Films that contain titanium: work function and density of states near the Fermi level

I ran optB86b-vdW calculations in VASP for 8 films that contain titanium, and the table collects the resulting work function and density of states near the Fermi level. All structures were first relaxed with PBE, and the calculations start from those.

| crystal | crystal structure | film | work function (eV) | DOS within 0.2 eV of the Fermi level (states/eV per atom) |
|---|---|---|---|---|
| Ti3H4I2(111) | – | 8 Å, I at the surface | 3.0 | 0.47 |
| Ti2NbN3(001) | I4/mmm | 19.4 Å | 3.5 | 0.46 |
| Ti2N(100) | rutile | 12.4 Å | 3.5 | 0.89 |
| Ti2O(10-10) | CdI2 type | 12.9 Å | 3.8 | 1.05 |
| TiMo(100) | Cmmm | 6.3 Å | 3.9 | 1.54 |
| Ti2CN(10-10) | R-3m | 5.2 Å | 4.2 | 0.67 |
| TiTaSiGe(010) | Cm | 3.6 Å | 4.2 | 1.06 |
| TiPd(100) | Pmma | 11.5 Å | 4.3 | 1.49 |

Crystals with a higher density of states near the Fermi level mostly turn out to have a larger work function as well. Ti2O(10-10) and Ti2CN(10-10) break the pattern. With 1.05 states/eV per atom, Ti2O(10-10) has the higher density of states near the Fermi level (against 0.67 states/eV per atom for Ti2CN(10-10)), while its work function of 3.8 eV is smaller than the 4.2 eV of Ti2CN(10-10). Of all the crystals in the table, TiPd(100) has the largest work function, 4.3 eV. The smallest work function, 3.0 eV, belongs to Ti3H4I2(111).